Table of minimum direct gap and volume per atom for 10 crystals that contain silicon. The calculations were done in VASP 6.6.1 with r2SCAN+SOC.

<table>
<tr><th>crystal</th><th>structure</th><th>minimum direct gap (eV)</th><th>volume per atom (Å³)</th></tr>
<tr><td>SiGeSn2</td><td>P-4m2</td><td>0.173</td><td>28.04</td></tr>
<tr><td>SiSn</td><td>wurtzite</td><td>0.351</td><td>27.33</td></tr>
<tr><td>Si3As4</td><td>P-43m</td><td>0.709</td><td>21.59</td></tr>
<tr><td>SiGe</td><td>zinc blende</td><td>2.075</td><td>21.41</td></tr>
<tr><td>SiGe</td><td>wurtzite</td><td>0.716</td><td>21.39</td></tr>
<tr><td>Mg2Si</td><td>antifluorite</td><td>2.488</td><td>21.12</td></tr>
<tr><td>SiPbC2</td><td>P-4m2</td><td>1.143</td><td>13.95</td></tr>
<tr><td>SiSnC2</td><td>P-4m2</td><td>2.337</td><td>12.99</td></tr>
<tr><td>GeSiC2</td><td>P-4m2</td><td>2.170</td><td>11.17</td></tr>
<tr><td>SiC</td><td>zinc blende</td><td>5.055</td><td>10.33</td></tr>
</table>

- SiC comes out with the largest minimum direct gap, 5.055 eV. The smallest minimum direct gap belongs to SiGeSn2, at 0.173 eV.
- There is a general tendency for a larger minimum direct gap to come with a smaller volume per atom.
- Mg2Si and GeSiC2 don't fit this. The minimum direct gap of Mg2Si is larger (2.488 eV vs. 2.170 eV), but its volume per atom of 21.12 Å³ is larger than the 11.17 Å³ of GeSiC2.
- On average, the minimum direct gap is 2.676 eV for the 4 crystals that contain carbon and 1.085 eV for the others.